The formation energy and band gap of 10 crystals that contain oxygen were calculated with RPBE in SIESTA, and the results are collected in the following table.

| crystal | structure | formation energy (eV/atom) | band gap (eV) |
|---|---|---|---|
| CuO | P4_2/mmc | -0.459 | 0.000 |
| Re2MoO9 | P4/mmm | -1.747 | 0.000 |
| WMoO4 | Pnc2 | -1.776 | 0.000 |
| V2O5 | I4/mmm | -2.059 | 0.000 |
| HfSiSnO6 | P2 | -2.291 | 3.213 |
| HfWO4 | Pnc2 | -2.363 | 0.000 |
| La2AlBiO6 | P-6m2 | -2.552 | 2.504 |
| LiScZrHfO6 | I-4 | -2.956 | 2.987 |
| HfTiO4 | C2/m | -3.158 | 2.691 |
| Ba2ZrHfO6 | I4/m | -3.290 | 3.254 |

The formation energy and the band gap tend to move in opposite directions: where the formation energy is higher, the band gap is usually smaller. A case that runs against it is HfSiSnO6, whose formation energy of -2.291 eV/atom exceeds the -2.552 eV/atom of La2AlBiO6, while its band gap of 3.213 eV is larger than the value for La2AlBiO6, 2.504 eV.